## Maximum atomic spin moments of crystals that contain sulfur

For 9 crystals that contain sulfur, the maximum atomic spin moments were calculated with RPBE in SIESTA and are given in the table. Before these calculations, the structures were relaxed with PBEsol. The mean atomic mass is not a result of the calculations but follows from the formula.

| crystal | mean atomic mass (u) | max. spin moment of an atom (μB) |
|---|---|---|
| Co3PtSnS2 (R-3m) | 79 | 0.841 |
| VIn2CS (P-6m2) | 65 | 0.773 |
| Ta2NbVS8 (Pmmm) | 64 | 1.420 |
| Ba2Co2S2OF2 (I4/mmm) | 57 | 2.362 |
| Rb2VCS (P-6m2) | 53 | 1.567 |
| ZnFe2S4 (spinel) | 44 | 1.003 |
| MnS (NiAs type) | 43 | 3.173 |
| ZnCr2S4 (spinel) | 43 | 3.016 |
| Mn5S8 (C2/m) | 41 | 2.333 |

Crystals with a higher mean atomic mass tend to have a smaller maximum atomic spin moment. An exception appears when Ba2Co2S2OF2 is compared with ZnFe2S4. With a mean atomic mass of 57 u against 44 u, Ba2Co2S2OF2 has the higher mean atomic mass, while its maximum atomic spin moment (2.362 μB) is larger than that of ZnFe2S4 (1.003 μB).